Crystals with the cubic perovskite structure and their calculated mean nearest-neighbour distance and density

The table below lists the mean nearest-neighbour distance and density of 11 crystals with the cubic perovskite structure, calculated with PET-MAD-S 1.6 in UPET. The mean atomic mass requires no calculation beyond the formula itself.

```
crystal  mean nearest-neighbour distance (Å)  mean atomic mass (u)  density (g/cm³)
BaWO3                                 2.1899                 73.83            9.264
LiWO3                                 2.0922                 47.76            6.872
LaTiO3                                2.1276                 46.95            6.424
CsHgBr3                               3.0288                114.64            5.437
SrSnSe3                               2.8518                 88.65            5.037
KHgBr3                                3.0017                 95.88            4.671
MgCuF3                                2.0804                 28.97            4.239
KSnI3                                 3.3495                107.70            3.777
LiHgCl3                               2.8423                 62.78            3.603
NaZnH3                                1.9765                 18.28            3.120
NaCaBr3                               3.0503                 60.56            2.812
```

As a rule, though not without exceptions, a higher mean atomic mass goes together with a larger mean nearest-neighbour distance in this table. One departure from the trend: SrSnSe3 has a higher mean atomic mass than NaCaBr3 (88.65 u versus 60.56 u), while its mean nearest-neighbour distance is smaller (2.8518 Å versus 3.0503 Å). At the upper end of the mean nearest-neighbour distance values is KSnI3 with 3.3495 Å. At the lower end is NaZnH3 with 1.9765 Å.